Below are 8 films that contain niobium, each with its ionisation energy and electron affinity as calculated with LDA in VASP 6.6.1. The crystal structures were relaxed beforehand with PBE, a different method from the one used here.

| crystal | crystal structure | film | ionisation energy (eV) | electron affinity (eV) |
|---|---|---|---|---|
| Li2Nb2SeO5(10-11) | – | 9 Å, Se at the surface | 6.85 | 4.8 |
| ScNbSi2(010) | Pmn2_1 | 13.9 Å | 2.56 | 2.5 |
| NbVO5(010) | Cm | 3.7 Å | 7.20 | 5.1 |
| LiNbO3(10-11) | – | 9 Å, O at the surface | 7.64 | 4.1 |
| LaNbO4(001) | I4_1/a | 8.8 Å | 7.22 | 3.4 |
| Li2Nb2SO5(10-11) | – | 9 Å, S at the surface | 7.16 | 4.8 |
| HfNbO4(001) | P2_1/c | 10.6 Å | 4.10 | 4.1 |
| Nb2AsP(010) | Imm2 | 3.4 Å | 5.12 | 5.1 |

The ionisation energy ranges from 2.56 eV for ScNbSi2(010) up to 7.64 eV for LiNbO3(10-11). The electron affinity and the ionisation energy vary here without any clear connection. Of the crystals here, 3 contain lithium. The ionisation energy averages 7.22 eV among them and 5.24 eV among the rest.